Table of Fermi velocity and density of states near the Fermi level for crystals that contain platinum

We calculated the Fermi velocity and density of states near the Fermi level of 6 crystals that contain platinum with rVV10 as implemented in Quantum ESPRESSO, and the values are collected in the table. Before the properties were calculated, each structure had been relaxed at the r2SCAN level. The mean atomic mass in the table was obtained from the chemical formula and was not a result of the calculations.

| crystal | structure | mean atomic mass (u) | mean Fermi velocity (×10⁵ m/s) | DOS within 0.2 eV of the Fermi level (states/eV per atom) |
|---|---|---|---|---|
| LiPtSi | half-Heusler | 76.7 | 8.221 | 0.444 |
| ZnPtSi | half-Heusler | 96.2 | 10.017 | 0.393 |
| CdPtSi | half-Heusler | 111.9 | 9.397 | 0.431 |
| HgPtSi | half-Heusler | 141.3 | 8.326 | 0.472 |
| PtSiPb | half-Heusler | 143.5 | 7.997 | 0.433 |
| HfPt2 | I4/mmm | 189.6 | 4.193 | 0.559 |

Among these crystals, the density of states near the Fermi level reached its maximum of 0.559 states/eV per atom for HfPt2 and its minimum of 0.393 states/eV per atom for ZnPtSi. When the crystals were compared pairwise, the one with the higher density of states near the Fermi level usually had the lower Fermi velocity. The trend was broken by HgPtSi and PtSiPb: although the density of states near the Fermi level was higher for HgPtSi (0.472 states/eV per atom) than for PtSiPb (0.433 states/eV per atom), the Fermi velocity of HgPtSi was higher, at 8.326 ×10⁵ m/s against 7.997 ×10⁵ m/s. Moving down the group gave a continuous increase in the density of states near the Fermi level (ZnPtSi 0.393 states/eV per atom, CdPtSi 0.431 states/eV per atom, HgPtSi 0.472 states/eV per atom).